Effective electron mass and minimum direct gap in a set of crystals of space group R3m that contain phosphorus

This table covers effective electron mass and minimum direct gap for 13 crystals of space group R3m that contain phosphorus. The numbers come from calculations. They were run in GPAW with r2SCAN.

<table>
<tr><th>crystal</th><th>electron mass (mₑ)</th><th>minimum direct gap (eV)</th></tr>
<tr><td>NaPCO</td><td>1.5</td><td>3.50</td></tr>
<tr><td>Ba3AsPO8</td><td>0.5</td><td>5.47</td></tr>
<tr><td>Y2MgP2Br2</td><td>0.4</td><td>1.71</td></tr>
<tr><td>ZnAlPSe</td><td>0.4</td><td>2.65</td></tr>
<tr><td>AlGa3AsP3</td><td>0.4</td><td>1.68</td></tr>
<tr><td>Al2AsP</td><td>0.3</td><td>2.64</td></tr>
<tr><td>GaBP2</td><td>0.3</td><td>1.44</td></tr>
<tr><td>K4ZnAsP</td><td>0.3</td><td>1.28</td></tr>
<tr><td>K4CdAsP</td><td>0.3</td><td>1.15</td></tr>
<tr><td>Y2CdP2Br2</td><td>0.3</td><td>0.85</td></tr>
<tr><td>Y2ZnP2Br2</td><td>0.3</td><td>0.55</td></tr>
<tr><td>AlGa3P3N</td><td>0.2</td><td>0.55</td></tr>
<tr><td>AlGa3SbP3</td><td>0.2</td><td>0.90</td></tr>
</table>

The effective electron mass tends to follow the minimum direct gap. Crystals whose minimum direct gap is larger mostly have an effective electron mass that is larger. An exception is AlGa3SbP3 compared with Y2ZnP2Br2. Its minimum direct gap is larger: 0.90 eV versus 0.55 eV. Its effective electron mass is smaller: 0.2 mₑ versus 0.3 mₑ.